## Results for crystals that contain titanium: density, mean nearest-neighbour distance and formation energy

Calculations with LDA in CP2K 2026.2 yield the density, mean nearest-neighbour distance and formation energy for 8 crystals that contain titanium. These values make up the table. No calculation enters the mean atomic mass. It is derived from the formula of each crystal.

```
crystal       structure  mean atomic mass (u)  density (g/cm³)  mean nearest-neighbour distance (Å)  formation energy (eV/atom)
MgTiGe2Te5         P3m1                  95.0             6.00                                 2.77                      −0.348
TiSn3TeSe3S4        R3m                  74.7             5.18                                 2.54                      −0.550
TiSn3Se4S4          R3m                  70.7             5.09                                 2.52                      −0.579
TiSn2Se2S4           Cm                  63.5             4.91                                 2.49                      −0.700
TiInO3              R3c                  42.1             6.33                                 1.99                      −2.471
ZrTiAl6          P4/nmm                  37.6             3.97                                 2.74                      −0.486
TiSiS2             Pmm2                  35.0             3.59                                 2.43                      −0.824
MgTi2O5            Cmcm                  25.0             3.75                                 1.87                      −3.293
```

The formation energy ranges from −3.293 eV/atom for MgTi2O5 to −0.348 eV/atom for MgTiGe2Te5. The order by mean nearest-neighbour distance and the order by formation energy coincide without exception. Of the crystals in the table, 4 contain sulfur. Their formation energy averages −0.663 eV/atom, against −1.649 eV/atom for the others.

LDA usually gives volumes slightly smaller than measured. The densities it gives are therefore slightly too high.